The volume per atom and formation energy of crystals that contain phosphorus

The 10 crystals that contain phosphorus in the following table are characterised by their volume per atom and formation energy, each value being the result of a calculation with PBEsol in VASP.

| crystal | volume per atom (Å³) | formation energy (eV/atom) |
|---|---|---|
| P2S5 (Fdd2) | 24.49 | -0.07 |
| AlGa3Sb2P2 (P3m1) | 24.22 | -0.22 |
| MgGeP2 (Pna2_1) | 22.00 | -0.29 |
| Li2PbAsP (P4mm) | 20.94 | -0.09 |
| Zn2PBr (P2) | 20.77 | -0.38 |
| Y2AlP3 (P-6m2) | 20.43 | -1.01 |
| BaPO3 (P2_1/c) | 17.33 | -2.76 |
| HfNbP2 (P-3m1) | 16.69 | -1.11 |
| V3AsP2 (Cmcm) | 13.49 | -0.78 |
| AlPO4 (P3_121) | 13.20 | -2.73 |

Comparing the volume per atom with the formation energy, one finds that the two mostly rise together, a larger volume per atom going with a higher formation energy in most of the table. Compare BaPO3 and V3AsP2. Although the volume per atom of BaPO3 is larger (17.33 Å³ against 13.49 Å³), its formation energy (-2.76 eV/atom) is lower than the -0.78 eV/atom of V3AsP2. Of the crystals listed, P2S5 has the largest volume per atom, 24.49 Å³, and AlPO4 the smallest, at 13.20 Å³.